### A table of crystals that contain cadmium and their formation energy and maximum atomic spin moment

For a first look at crystals that contain cadmium, the table shows the formation energy and maximum atomic spin moment of 9 of them, as calculated with PBE in VASP 6.6.1.

| crystal | structure | formation energy (eV/atom) | max. spin moment of an atom (μB) |
|---|---|---|---|
| Mn2Cd2Sn | P-4 | 0.389 | 3.63 |
| VCd2Ni5C2 | P4/mbm | 0.288 | 0.25 |
| Ba2CdNi2 | C2/c | -0.051 | 0.00 |
| La4CdNi | F-43m | -0.256 | 0.00 |
| Y10Cd3Ni | P6_3/mmc | -0.258 | 0.00 |
| CaCdCoAs2 | I-4m2 | -0.271 | 1.38 |
| LaCdNi | Pnma | -0.343 | 0.00 |
| GdCdHg | P6_3/mmc | -0.408 | 6.85 |
| Li2Mn3CdO8 | R-3m | -1.749 | 2.80 |

The formation energy does not follow the maximum atomic spin moment in any clear way for these crystals. The highest formation energy belongs to Mn2Cd2Sn (0.389 eV/atom), and the lowest to Li2Mn3CdO8 (-1.749 eV/atom).